Calculated quantities: effective electron mass and minimum direct gap. Set: 10 crystals that contain selenium. Method: revTPSS. Program: VASP 6.6.1. Structural relaxation was performed separately, with PBEsol. Unlike the other quantities, the mean atomic mass requires no calculation of the crystal. It is fixed by the formula.

| crystal | structure | electron mass (mₑ) | minimum direct gap (eV) | mean atomic mass (u) |
|---|---|---|---|---|
| CaSeO4 | F-43m | 0.422 | 3.10 | 30.51 |
| Mg3Zn2Se2S3 | R3m | 0.176 | 2.27 | 45.78 |
| MgZn2SeS2 | P3m1 | 0.176 | 2.01 | 49.69 |
| Zn2SeS | Cm | 0.150 | 1.88 | 60.45 |
| LiYSe2 | R-3m | 0.401 | 2.73 | 63.45 |
| LiInSe2 | R-3m | 0.360 | 1.23 | 69.93 |
| CsKSe | half-Heusler | 0.346 | 2.76 | 83.66 |
| MgPb2SeS2 | P3m1 | 0.529 | 1.62 | 96.97 |
| Zn2Pb3Se2S3 | R3m | 0.549 | 1.11 | 100.65 |
| LaInTeSe | R3m | 0.658 | 1.41 | 115.08 |

The largest effective electron mass in the table belongs to LaInTeSe (0.658 mₑ), the smallest to Zn2SeS (0.150 mₑ). On the whole, effective electron mass follows mean atomic mass. Entries with a higher mean atomic mass mostly show a larger effective electron mass. Compare Zn2SeS (mean atomic mass 60.45 u, effective electron mass 0.150 mₑ) with CaSeO4 (mean atomic mass 30.51 u, effective electron mass 0.422 mₑ). Here the crystal with the higher mean atomic mass has the smaller effective electron mass.